**Computed maximum zone-centre phonon frequency without LO shift, shear modulus and Grüneisen parameter for crystals of space group P3m1**

Here we collect the maximum zone-centre phonon frequency without LO shift, shear modulus and Grüneisen parameter of 6 crystals of space group P3m1. Every value was calculated with PBEsol, using VASP.

```
crystal    max. phonon at Γ, no LO shift (cm⁻¹)  shear modulus (GPa)  Grüneisen parameter at 300 K
SrAlSiH                                 1187.15                 43.3                         1.154
Al2InAs3                                 362.94                 34.3                         0.504
Al2GaSb2P                                409.68                 33.2                         0.533
BaGaSnH                                 1173.38                 32.5                         1.181
MgCd2Se3                                 287.64                 15.2                         0.370
MgZnHgTe3                                264.62                 14.9                         0.535
```

On the whole, crystals with a higher maximum zone-centre phonon frequency without LO shift also have a higher shear modulus, though not every pair follows this. BaGaSnH goes against this: its maximum zone-centre phonon frequency without LO shift is higher than that of Al2InAs3 (1173.38 cm⁻¹ against 362.94 cm⁻¹), yet its shear modulus is lower (32.5 GPa against 34.3 GPa). The maximum zone-centre phonon frequency without LO shift ranges from 264.62 cm⁻¹ for MgZnHgTe3 up to 1187.15 cm⁻¹ for SrAlSiH.

Calculations of this kind do not tell us whether all of these crystals can actually be made. Some of them exist only on paper.